# Calculated formation energy, band gap and density of crystals of space group I-4m2

The table below lists the formation energy, band gap and density of 15 crystals of space group I-4m2, as calculated with r2SCAN in VASP. The mean atomic mass is not a result of the calculations but follows directly from the chemical formula. Calculations of this kind do not show whether all of these crystals can be made, and some of them exist only on paper.

```
crystal     formation energy (eV/atom)  band gap (eV)  mean atomic mass (u)  density (g/cm³)
InPbBiTe4                       -0.239          0.000                148.77            6.952
In2SnTe4                        -0.261          0.000                122.68            6.312
Hf3W2C5                         -0.166          0.000                 96.32           11.065
TaAl2Ru                         -0.388          0.000                 84.00            9.232
AlSb2As3                         0.067          0.000                 82.54            4.825
SrMnAgAs2                       -0.687          0.000                 80.05            5.978
ZrHf2TiN4                       -1.967          0.000                 69.01           10.194
NbVBi2O8                        -2.185          2.959                 57.48            6.348
In2BP3                          -0.045          0.555                 55.56            4.523
Hf2SiSnO8                       -3.041          4.179                 52.65            7.376
Zn2BeSeS2                       -0.966          2.967                 47.14            4.177
ZrHfSiSnO8                      -3.013          4.196                 45.38            6.283
SrScSi4                         -0.345          0.000                 40.82            3.366
KGaF4                           -2.891          6.136                 30.80            3.279
B3PN2                           -0.587          1.636                 15.24            3.300
```

At the upper end of the range of densities stands Hf3W2C5 with 11.065 g/cm³, and at the lower end KGaF4 with 3.279 g/cm³. As a rule, those crystals whose mean atomic mass is higher also have a density that is higher. Not every pair follows the trend. In2SnTe4, whose mean atomic mass is higher than that of ZrHf2TiN4 (122.68 u versus 69.01 u), has a density of 6.312 g/cm³, which is lower than the 10.194 g/cm³ found for ZrHf2TiN4. In2SnTe4 has heavier atoms than ZrHf2TiN4 yet is less dense. The larger volume per atom, 32.28 Å³ against 11.24 Å³, accounts for this. A further counterexample is provided by AlSb2As3 and Hf2SiSnO8. Although the mean atomic mass of AlSb2As3 is higher (82.54 u against 52.65 u), its density is lower, at 4.825 g/cm³ as opposed to 7.376 g/cm³ for Hf2SiSnO8. Because each atom of AlSb2As3 occupies 28.41 Å³, compared with 11.85 Å³ in Hf2SiSnO8, AlSb2As3 is less dense even though its atoms are heavier.